# Calculated densities of states near the Fermi level for crystals that contain palladium

We calculated densities of states near the Fermi level for 13 crystals that contain palladium. The runs used LAK in VASP 6.6.1. Results are in the table. Structures were not relaxed in these runs. They had been relaxed earlier with PBE. Note on the mass column: it is taken from the formula and was not calculated.

| crystal | DOS within 0.2 eV of the Fermi level (states/eV per atom) | mean atomic mass (u) |
|---|---|---|
| FeNiPdPt (Cmmm) | 0.690 | 104.01 |
| Ni3PdGe4 (Pm) | 0.286 | 71.63 |
| Ni2Pd2Si3Ge (Pm) | 0.315 | 60.89 |
| NiPd2PtSi4 (Pm) | 0.281 | 72.37 |
| Co2PdRuGe2 (P-6m2) | 1.009 | 78.44 |
| NiPd2Si6 (P-3m1) | 0.308 | 48.89 |
| NiPd (P3m1) | 0.875 | 82.56 |
| PdPtSi (half-Heusler) | 0.450 | 109.86 |
| PdPt5 (P-6m2) | 1.719 | 180.30 |
| Y4Pd4SiBi (P4/m) | 0.529 | 101.84 |
| MnFePd5Pt (Pmmm) | 0.543 | 104.75 |
| CoPdRuSi6 (Imm2) | 0.186 | 48.33 |
| Pd4Si3Ge (Pm) | 0.237 | 72.82 |

In most cases, a higher mean atomic mass goes with a higher density of states near the Fermi level. Compare PdPtSi and Co2PdRuGe2. Mean atomic mass: 109.86 u and 78.44 u. Density of states near the Fermi level: 0.450 states/eV per atom and 1.009 states/eV per atom. So PdPtSi has the higher mean atomic mass but the lower density of states near the Fermi level. For crystals that contain silicon (7 of them), the average density of states near the Fermi level is 0.329 states/eV per atom. For the others it is 0.854 states/eV per atom. PdPt5 has the highest density of states near the Fermi level in the table, at 1.719 states/eV per atom. CoPdRuSi6 has the lowest, at 0.186 states/eV per atom.